Calculated values of Young's modulus, elastic constant C33 and elastic constant C13 are given below for 8 crystals of three elements. All were obtained with vdW-DF in SIESTA.

| crystal | Young's modulus (GPa) | C33 (GPa) | C13 (GPa) |
|---|---|---|---|
| LiLaAg (P-6m2) | 36 | 39.6 | 30.00 |
| LaZnAg (P-6m2) | 54 | 49.7 | 37.62 |
| Al2PN (P3m1) | 152 | 237.9 | 49.66 |
| HfTaC2 (P-4m2) | 183 | 262.8 | 147.62 |
| LiTaO3 (R3c) | 185 | 237.2 | 69.47 |
| ZnSiN2 (R3m) | 217 | 316.1 | 65.69 |
| ZrNbC2 (P4/mmm) | 435 | 545.0 | 102.67 |
| HfNbC2 (P4/mmm) | 458 | 562.4 | 107.77 |

The elastic constant C33 and the Young's modulus tend to rise together, with a higher elastic constant C33 usually accompanied by a higher Young's modulus. An exception is seen for Al2PN and LiTaO3: Al2PN has the higher elastic constant C33 of the two (237.9 GPa against 237.2 GPa), yet its Young's modulus is lower (152 GPa against 185 GPa). The highest Young's modulus in the table is found for HfNbC2 (458 GPa), the lowest for LiLaAg (36 GPa).